# A table of crystals of two elements with their longitudinal speed of sound, Debye temperature, Fermi velocity and elastic constant C11

This table holds calculated longitudinal speed of sound, Debye temperature, Fermi velocity and elastic constant C11 for 11 crystals of two elements. The method was r2SCAN+rVV10, run in VASP 6.6.1.

```json
[
  {"crystal": "ZrCd3 (Cu3Au type)", "longitudinal speed of sound (km/s)": 4.02, "elastic Debye temperature (K)": 246, "mean Fermi velocity (×10⁵ m/s)": 4.2, "C11 (GPa)": 111.8},
  {"crystal": "MgAu (CsCl type)", "longitudinal speed of sound (km/s)": 3.67, "elastic Debye temperature (K)": 234, "mean Fermi velocity (×10⁵ m/s)": 13.7, "C11 (GPa)": 117.5},
  {"crystal": "ZrCu (CsCl type)", "longitudinal speed of sound (km/s)": 4.72, "elastic Debye temperature (K)": 253, "mean Fermi velocity (×10⁵ m/s)": 2.9, "C11 (GPa)": 150.8},
  {"crystal": "Al2Cu (antifluorite)", "longitudinal speed of sound (km/s)": 6.82, "elastic Debye temperature (K)": 520, "mean Fermi velocity (×10⁵ m/s)": 11.9, "C11 (GPa)": 182.0},
  {"crystal": "CdPt3 (Cu3Au type)", "longitudinal speed of sound (km/s)": 4.08, "elastic Debye temperature (K)": 244, "mean Fermi velocity (×10⁵ m/s)": 4.5, "C11 (GPa)": 273.1},
  {"crystal": "InPt3 (Cu3Au type)", "longitudinal speed of sound (km/s)": 4.27, "elastic Debye temperature (K)": 270, "mean Fermi velocity (×10⁵ m/s)": 4.1, "C11 (GPa)": 299.6},
  {"crystal": "ScPt3 (Cu3Au type)", "longitudinal speed of sound (km/s)": 4.69, "elastic Debye temperature (K)": 334, "mean Fermi velocity (×10⁵ m/s)": 4.1, "C11 (GPa)": 331.4},
  {"crystal": "TaRu3 (Cu3Au type)", "longitudinal speed of sound (km/s)": 5.97, "elastic Debye temperature (K)": 434, "mean Fermi velocity (×10⁵ m/s)": 5.1, "C11 (GPa)": 427.4},
  {"crystal": "HfIr3 (Cu3Au type)", "longitudinal speed of sound (km/s)": 5.14, "elastic Debye temperature (K)": 389, "mean Fermi velocity (×10⁵ m/s)": 5.2, "C11 (GPa)": 465.5},
  {"crystal": "Ru3W (Cu3Au type)", "longitudinal speed of sound (km/s)": 6.41, "elastic Debye temperature (K)": 495, "mean Fermi velocity (×10⁵ m/s)": 5.1, "C11 (GPa)": 502.9},
  {"crystal": "TiN (rock salt)", "longitudinal speed of sound (km/s)": 10.28, "elastic Debye temperature (K)": 954, "mean Fermi velocity (×10⁵ m/s)": 7.4, "C11 (GPa)": 630.0}
]
```

- The highest longitudinal speed of sound belongs to TiN, with 10.28 km/s. The lowest longitudinal speed of sound belongs to MgAu, with 3.67 km/s.
- Compare the Debye temperature with the longitudinal speed of sound. In most cases the crystal whose Debye temperature is higher also has the higher longitudinal speed of sound.
- ZrCd3 and CdPt3 break the pattern. With 246 K against 244 K, ZrCd3 has the higher Debye temperature. Its longitudinal speed of sound of 4.02 km/s is lower than the 4.08 km/s of CdPt3.